## Computed values for crystals that contain carbon: mean nearest-neighbour distance, elastic constant C44 and elastic constant C33

Calculations with MACE-MPA-0 in MACE 0.3.16 give the mean nearest-neighbour distance, elastic constant C44 and elastic constant C33 of the 13 crystals that contain carbon listed in the table below.

```json
[
  {"crystal": "GeSnPb7C7", "structure": "P3m1", "mean nearest-neighbour distance (Å)": 2.317, "C44 (GPa)": 5, "C33 (GPa)": 84.51},
  {"crystal": "Li6SeC", "structure": "P-6m2", "mean nearest-neighbour distance (Å)": 2.232, "C44 (GPa)": 19, "C33 (GPa)": 105.15},
  {"crystal": "V4GeSnC4", "structure": "P3m1", "mean nearest-neighbour distance (Å)": 2.021, "C44 (GPa)": 34, "C33 (GPa)": 169.18},
  {"crystal": "MoSiC2", "structure": "P-4m2", "mean nearest-neighbour distance (Å)": 1.922, "C44 (GPa)": 58, "C33 (GPa)": 290.86},
  {"crystal": "Zr2Ta3C2N3", "structure": "I4mm", "mean nearest-neighbour distance (Å)": 2.210, "C44 (GPa)": 60, "C33 (GPa)": 529.80},
  {"crystal": "ZrNbC2", "structure": "P-3m1", "mean nearest-neighbour distance (Å)": 2.323, "C44 (GPa)": 86, "C33 (GPa)": 495.00},
  {"crystal": "Cr2Fe2C", "structure": "P4/mmm", "mean nearest-neighbour distance (Å)": 2.024, "C44 (GPa)": 95, "C33 (GPa)": 400.28},
  {"crystal": "Hf8Al2C3N3", "structure": "P-3m1", "mean nearest-neighbour distance (Å)": 2.348, "C44 (GPa)": 121, "C33 (GPa)": 303.00},
  {"crystal": "Zr4AlC3", "structure": "P6_3/mmc", "mean nearest-neighbour distance (Å)": 2.389, "C44 (GPa)": 125, "C33 (GPa)": 344.23},
  {"crystal": "VW2Mo3C6", "structure": "P3m1", "mean nearest-neighbour distance (Å)": 2.168, "C44 (GPa)": 155, "C33 (GPa)": 828.54},
  {"crystal": "Ti2NbCN2", "structure": "P3m1", "mean nearest-neighbour distance (Å)": 2.130, "C44 (GPa)": 194, "C33 (GPa)": 447.04},
  {"crystal": "Zr3Hf2C5", "structure": "R-3m", "mean nearest-neighbour distance (Å)": 2.342, "C44 (GPa)": 195, "C33 (GPa)": 529.26},
  {"crystal": "HfNbWC3", "structure": "P3m1", "mean nearest-neighbour distance (Å)": 2.228, "C44 (GPa)": 207, "C33 (GPa)": 521.58}
]
```

The mean nearest-neighbour distance spans a range from 1.922 Å for MoSiC2 up to 2.389 Å for Zr4AlC3. One looks in vain here for a clear link between the mean nearest-neighbour distance and the elastic constant C44. In mean nearest-neighbour distance, Li6SeC and HfNbWC3 are almost alike, at 2.232 Å and 2.228 Å. In elastic constant C44 they are not: Li6SeC has 19 GPa, HfNbWC3 has 207 GPa.